### Minimum optical phonon frequency and lattice parameter c of crystals of space group I422: calculated values

For 9 crystals of space group I422 I computed the minimum optical phonon frequency and lattice parameter c with PET-OMAD-S in UPET. The table gives the results. Unlike the other columns, the mean atomic mass follows directly from the formula.

```
crystal    min. optical phonon at Γ (cm⁻¹)  c (Å)  mean atomic mass (u)
Al4CuRh                             130.52  5.032                 45.73
Hf4ZnSi                              86.81  5.114                134.57
Al4CuAu                              79.03  5.046                 61.41
Ta4BC                                67.07  4.900                124.44
PtRhPb4                              48.76  5.772                187.80
GaIn3Te4                            −38.40  7.016                115.57
NaAgB2Se4                           −42.92  5.568                 58.55
GaIn3Se4                            −46.52  6.669                 91.26
GaIn3S4                             −58.68  6.499                 67.80
```

In general, where the lattice parameter c is larger, the minimum optical phonon frequency tends to be lower. This does not hold for Hf4ZnSi and Ta4BC. With 5.114 Å against 4.900 Å, Hf4ZnSi has the larger lattice parameter c, yet its minimum optical phonon frequency is higher: 86.81 cm⁻¹ against 67.07 cm⁻¹. I also see the tendency broken for GaIn3Te4 against GaIn3S4. With 7.016 Å, GaIn3Te4 has a larger lattice parameter c than GaIn3S4 (6.499 Å), while its minimum optical phonon frequency (−38.40 cm⁻¹) is higher than that of GaIn3S4 (−58.68 cm⁻¹). The series GaIn3S4 −58.68 cm⁻¹, GaIn3Se4 −46.52 cm⁻¹, GaIn3Te4 −38.40 cm⁻¹ changes a single element down its group, and the minimum optical phonon frequency rises step by step. In the table, a negative phonon frequency stands for an imaginary one. Where one appears, the structure is not stable in this form.